### Calculated mean nearest-neighbour distance, density and formation energy of crystals that contain molybdenum

For this report, the mean nearest-neighbour distance, density and formation energy of 17 crystals that contain molybdenum were calculated with rev-vdW-DF2 using VASP 6.6.1, and the results are collected in the following table. It should be said that the mean atomic mass does not come from the calculations but simply from the formula of each crystal.

```
crystal,mean nearest-neighbour distance (Å),density (g/cm³),mean atomic mass (u),formation energy (eV/atom)
MoTeSe (Pmmn),2.603,7.2,100.8,-0.457
TaMoSe4 (C2/m),2.564,7.7,98.8,-0.736
Mo2Te3S (P-3m1),2.632,7.2,101.1,-0.399
Nb2Mo3 (C2/m),2.716,9.6,94.7,-0.082
Mo2Te3S (P-6m2),2.656,7.2,101.1,-0.394
MoSnTe3S (P3m1),2.795,6.6,104.9,-0.174
Mo4Te3SeS4 (P3m1),2.511,6.5,81.2,-0.642
TaMo2Te4Se2 (P3m1),2.690,7.7,115.7,-0.430
VW2MoS8 (Imm2),2.388,6.1,64.3,-0.999
MoSe2 (P2_1/m),2.548,6.7,84.6,-0.575
TiMo4Te6Se4 (P3m1),2.660,7.1,100.9,-0.325
MoTeSe (Pm),2.605,7.3,100.8,-0.449
WMoS6 (P4cc),2.197,4.1,59.0,-0.438
ZrMoN2 (P-3m1),2.222,8.1,53.8,-1.034
ZrMo3Te3Se5 (P3m1),2.654,7.0,96.4,-0.503
MoSe2 (R3m),2.540,6.9,84.6,-0.682
W3MoTe6Se2 (Pm),2.699,8.9,130.9,-0.186
```

In most cases, the crystals with a larger mean nearest-neighbour distance are also the ones whose mean atomic mass is higher, so the two properties tend to rise together. An example that breaks the trend is Nb2Mo3, whose mean nearest-neighbour distance of 2.716 Å is larger than the 2.632 Å of Mo2Te3S (P-3m1), but whose mean atomic mass of 94.7 u is lower than the 101.1 u of Mo2Te3S (P-3m1). The mean nearest-neighbour distance ranges from 2.197 Å for WMoS6, which has the smallest mean nearest-neighbour distance, up to 2.795 Å for MoSnTe3S, which has the largest mean nearest-neighbour distance.